**Defect formation energy, density of states near the Fermi level and maximum shift of a host atom across germanium vacancies in crystals that contain germanium**

Logged here are 9 germanium vacancies in crystals that contain germanium with their defect formation energy, density of states near the Fermi level and maximum shift of a host atom, computed at the PBE level using the unnamed code.

| crystal | crystal structure | defect | defect formation energy (eV) | DOS within 0.4 eV of the Fermi level (states/eV per atom) | max. shift of a host atom (Å) |
|---|---|---|---|---|---|
| GePb2 | I-4m2 | Ge vacancy, cell of 29 atoms | 0.669 | 0.398 | 0.82 |
| Ge3Pb | P-4m2 | Ge vacancy (next to 2 Ge and 2 Pb), cell of 31 atoms | 0.797 | 0.321 | 0.62 |
| WMoSi2Ge2 | Amm2 | Ge vacancy (next to 2 Ge, 2 Mo, 3 Si and 3 W), cell of 35 atoms | 1.654 | 0.327 | 0.24 |
| WMoSi3Ge | Amm2 | Ge vacancy, cell of 35 atoms | 1.903 | 0.305 | 0.20 |
| LaCu2Ge2 | I4/mmm | Ge vacancy, cell of 24 atoms | 2.052 | 0.374 | 0.23 |
| MoSiGe | Pmn2_1 | Ge vacancy (8-fold site), cell of 23 atoms | 2.667 | 0.385 | 0.19 |
| TiPdGe | P-62m | Ge vacancy (next to 3 Pd and 6 Ti), cell of 26 atoms | 2.922 | 0.708 | 0.63 |
| ScFeGe | P-62m | Ge vacancy (next to 3 Fe and 6 Sc), cell of 26 atoms | 3.114 | 0.960 | 0.19 |
| Sc5Ta5Ge6 | Pm | Ge vacancy (site 1 of 6), cell of 31 atoms | 3.351 | 0.684 | 0.40 |

Where the defect formation energy is higher, the density of states near the Fermi level is mostly higher as well, though not in every case. Compare the Ge vacancy in WMoSi3Ge and the Ge vacancy in GePb2. Although the Ge vacancy in WMoSi3Ge has the higher defect formation energy (1.903 eV, with 0.669 eV for the Ge vacancy in GePb2), its density of states near the Fermi level is lower, at 0.305 states/eV per atom against 0.398 states/eV per atom. Of the crystals listed, the Ge vacancy in Sc5Ta5Ge6 has the highest defect formation energy, at 3.351 eV, whilst the Ge vacancy in GePb2 has the lowest, at 0.669 eV. Neutral defects throughout. The energies assume atoms are exchanged with the pure elements.